**Crystals of space group P3m1 that contain carbon: density, density of states near the Fermi level and lattice parameter a**

Listed below are the density, density of states near the Fermi level and lattice parameter a of 15 crystals of space group P3m1 that contain carbon. The numbers come from calculations with r2SCAN as the method and VASP 6.6.1 as the code. Mean atomic masses were worked out from the formulas and do not depend on the method of calculation.

```
crystal,density (g/cm³),DOS within 0.2 eV of the Fermi level (states/eV per atom),a (Å),mean atomic mass (u)
Ge2C,5.7,0.14,3.463,52.4
Si2GeC,3.8,0.18,3.451,35.2
HfTaNbC3,11.7,0.26,3.202,81.4
Zr2HfCN2,9.1,0.27,3.258,66.8
NbWSi3C5,6.0,0.28,3.142,42.1
TaSi3C4,5.7,0.29,3.151,39.2
Ti2WSiC4,6.0,0.30,3.244,44.5
VBC2,3.9,0.31,2.899,21.4
NbVSi3C5,4.2,0.32,3.128,28.8
TaNb3Mo2C3,9.4,0.38,3.109,76.4
NbWMoC3,10.6,0.41,3.108,68.1
Ti2VCN2,5.5,0.44,2.986,31.1
VMoC,7.6,0.47,2.972,53.0
Zr2Si3Sn2C3,5.4,0.50,3.203,54.0
TiNb3Mo2C3,7.7,0.50,3.091,61.6
```

No crystal here exceeds Ge2C in lattice parameter a, which reaches 3.463 Å, and none falls below VBC2, which comes to 2.899 Å. The density of states near the Fermi level and the lattice parameter a move mostly in opposite directions: a higher density of states near the Fermi level usually goes with a smaller lattice parameter a. Zr2Si3Sn2C3 and VBC2 go against this tendency: Zr2Si3Sn2C3 has the higher density of states near the Fermi level (0.50 states/eV per atom against 0.31 states/eV per atom), yet its lattice parameter a is larger, 3.203 Å against 2.899 Å. Splitting the table into the 4 crystals that contain vanadium and the rest gives mean lattice parameter a values of 2.996 Å and 3.220 Å.